Computed values of band gap, volume per atom, formation energy and density for crystals of space group Cmmm that contain oxygen

Calculations with PBEsol in GPAW gave the band gap, volume per atom, formation energy and density of 12 crystals of space group Cmmm that contain oxygen, which are collected in this table.

\begin{tabular}{lrrrr}
\hline
crystal & band gap (eV) & volume per atom (Å³) & formation energy (eV/atom) & density (g/cm³) \\
\hline
BaSrHf2O6 & 3.51 & 14.13 & -3.39 & 8.0 \\
Sr3Zr2HfO9 & 3.41 & 14.00 & -3.35 & 6.1 \\
ZrSiGe2O8 & 2.11 & 9.87 & -2.34 & 5.5 \\
Ta2O5 & 2.09 & 13.84 & -2.85 & 7.6 \\
Ba3ZrTi2O9 & 2.05 & 13.28 & -3.24 & 6.2 \\
HfTi2Pb3O9 & 2.03 & 12.78 & -2.40 & 9.0 \\
Ba2SrTi3O9 & 1.80 & 12.37 & -3.20 & 5.8 \\
Nb2O5 & 1.50 & 13.63 & -2.71 & 4.6 \\
NbWO4 & 0.00 & 11.27 & -2.27 & 8.4 \\
WMoO4 & 0.00 & 10.87 & -1.98 & 8.8 \\
ZnSn3O4 & 0.00 & 14.00 & -0.92 & 7.2 \\
V2O5 & 0.00 & 11.39 & -2.11 & 3.8 \\
\hline
\end{tabular}

Where the band gap was larger, the formation energy was usually lower. One counterexample was ZrSiGe2O8, whose band gap of 2.11 eV was larger than that of Ba2SrTi3O9, at 1.80 eV. Its formation energy, −2.34 eV/atom, was nevertheless higher than the −3.20 eV/atom found for Ba2SrTi3O9.